## Table of ionisation energy, band gap and maximum atomic spin moment for single layers

Calculated data: ionisation energy, band gap and maximum atomic spin moment of 7 single layers. Method: PBE. Program: VASP.

```
crystal	ionisation energy (eV)	band gap (eV)	max. spin moment of an atom (μB)
MnZnCl4	6.374	1.9	4.45
MnCl2	6.369	1.8	4.46
MnBr2	6.038	1.6	4.43
CrI2Cl	5.891	1.2	2.98
MnBi2S4	5.646	0.9	4.31
MnPtSe2S2	5.631	0.4	3.02
FeAu2SiS4	4.959	0.3	3.20
```

Every crystal holds the same place in the list by band gap as in the list by ionisation energy. The 3 crystals that contain sulfur have a mean ionisation energy of 5.412 eV. The others have a mean ionisation energy of 6.168 eV. The highest ionisation energy is that of MnZnCl4, at 6.374 eV. The lowest ionisation energy is that of FeAu2SiS4, at 4.959 eV.